The Debye temperature, shear modulus and longitudinal speed of sound shown here for 10 crystals of space group Im-3m come from PET-OMat-S calculations run in UPET.

\begin{tabular}{lrrr}
\hline
crystal & elastic Debye temperature (K) & shear modulus (GPa) & longitudinal speed of sound (km/s) \\
\hline
Hf3VCo4 & 313.64 & 61.3 & 4.49 \\
Cd7Pd3 & 103.44 & 6.1 & 2.87 \\
Al3Ni4Sn & 409.81 & 57.8 & 5.70 \\
TiAl3Ni4 & 459.53 & 61.8 & 6.27 \\
Ga4FeIr3 & 341.53 & 82.7 & 4.81 \\
Sc4AlRu3 & 394.67 & 57.9 & 5.67 \\
Hf4Co3Ni & 255.17 & 45.6 & 4.07 \\
Ga4Fe & 339.67 & 45.0 & 4.80 \\
Zr4Ni7Ge6 & 373.52 & 60.5 & 5.39 \\
Ti3Mo5 & 171.36 & 13.1 & 4.98 \\
\hline
\end{tabular}

- In most cases, the crystals with a higher Debye temperature also show a higher longitudinal speed of sound.
- Compare Hf3VCo4 with Ti3Mo5. Although the Debye temperature of Hf3VCo4 is higher (313.64 K against 171.36 K), its longitudinal speed of sound is lower, at 4.49 km/s against 4.98 km/s.
- On average, the longitudinal speed of sound is 5.88 km/s for the 3 crystals that contain aluminium and 4.49 km/s for the rest.
- At 6.27 km/s, the longitudinal speed of sound of TiAl3Ni4 is the highest longitudinal speed of sound here. The lowest longitudinal speed of sound is that of Cd7Pd3, at 2.87 km/s.